Using ABINIT 10.8.3 with PBE, we obtained the electron affinity, ionisation energy and minimum direct gap of 6 films with (110) faces, listed in the table below. All crystals entered the calculations in structures previously relaxed with PBEsol.

| crystal | crystal structure | film | electron affinity (eV) | ionisation energy (eV) | minimum direct gap (eV) |
|---|---|---|---|---|---|
| SiS2(110) | I-42d | 11.4 Å | 4.3 | 6.7 | 2.45 |
| AlP(110) | zinc blende | 7.7 Å | 4.4 | 5.8 | 1.79 |
| AlN(110) | zinc blende | 4.6 Å | 3.5 | 5.2 | 2.13 |
| Pb5TeSe4(110) | C2/m | 8.2 Å | 3.7 | 4.6 | 0.98 |
| TiC(110) | zinc blende | 14.9 Å | 3.4 | 3.5 | 0.32 |
| RbH(110) | rock salt | 12.6 Å | 0.9 | 3.2 | 2.63 |

Across the table, the minimum direct gap and the electron affinity vary without a clear connection. RbH(110) reaches the largest minimum direct gap in the table (2.63 eV), while TiC(110) has the smallest (0.32 eV).